Fermi velocity and density of states near the Fermi level calculated for crystals that contain scandium

Using Elk, we computed the Fermi velocity and density of states near the Fermi level of 9 crystals that contain scandium at the LDA level. The results are listed in the table. Prior to these calculations, the crystal structures were relaxed with PBEsol. The mean atomic mass is included for reference and is fixed by the formula, independent of the calculations.

\begin{tabular}{lrrrr}
\hline
crystal & structure & mean Fermi velocity (×10⁵ m/s) & mean atomic mass (u) & DOS within 0.2 eV of the Fermi level (states/eV per atom) \\
\hline
MgSc & CsCl type & 2.92 & 35 & 1.29 \\
ScTe & NiAs type & 3.37 & 86 & 0.79 \\
Li2ScTa & Pmm2 & 3.13 & 60 & 0.77 \\
MgSc2Al & Heusler & 3.06 & 35 & 0.67 \\
ScPt & CsCl type & 6.86 & 120 & 0.64 \\
ScS & rock salt & 7.46 & 39 & 0.51 \\
ScCu2 & I4/mmm & 4.97 & 57 & 0.39 \\
ScBi & rock salt & 6.34 & 127 & 0.20 \\
ScSb & rock salt & 6.79 & 83 & 0.19 \\
\hline
\end{tabular}

Among the crystals considered, ScS has the highest Fermi velocity (7.46 ×10⁵ m/s), whereas MgSc has the lowest Fermi velocity (2.92 ×10⁵ m/s). The density of states near the Fermi level and the Fermi velocity are inversely correlated: where the density of states near the Fermi level is higher, the Fermi velocity is usually lower. For ScTe and MgSc2Al the trend is reversed: ScTe has the higher density of states near the Fermi level of the two (0.79 states/eV per atom against 0.67 states/eV per atom), while its Fermi velocity is higher (3.37 ×10⁵ m/s against 3.06 ×10⁵ m/s).